# Poisson's ratio and maximum zone-centre phonon frequency without LO shift of crystals of two elements from calculation

We calculated the Poisson's ratio and maximum zone-centre phonon frequency without LO shift of 16 crystals of two elements with MACE-MPA-0 in MACE 0.3.16. The results are collected in the table.

```
crystal,Poisson's ratio,"max. phonon at Γ, no LO shift (cm⁻¹)"
Mn3B (Cmcm),0.255,520
PtP2 (C2/c),0.275,461
Ca3Cu8 (Im-3m),0.286,212
Co3Ag (Cu3Au type),0.309,222
Ta2Ni3 (P4/nmm),0.313,203
Al3Co (R-3m),0.311,274
Al5Ag (C2/m),0.379,258
NbMo (R-3m),0.368,239
NiCu4 (R-3m),0.329,247
GaPt7 (Fm-3m),0.382,193
SiGe11 (P3m1),0.258,345
Si9Ge5 (R3m),0.259,409
InPd (CsCl type),0.395,131
Ti2Mo5 (C2/m),0.351,273
CuPd3 (I4/mmm),0.348,201
BP (wurtzite),0.217,510
```

The Poisson's ratio and the maximum zone-centre phonon frequency without LO shift tend to run in opposite directions: a higher Poisson's ratio usually comes with a lower maximum zone-centre phonon frequency without LO shift. Al5Ag does not follow this tendency: its Poisson's ratio is higher than that of Ta2Ni3 (0.379 compared with 0.313), yet its maximum zone-centre phonon frequency without LO shift is higher (258 cm⁻¹ compared with 203 cm⁻¹). A similar Poisson's ratio does not imply a similar maximum zone-centre phonon frequency without LO shift: Mn3B and SiGe11 have 0.255 and 0.258 in the first, but 520 cm⁻¹ and 345 cm⁻¹ in the second.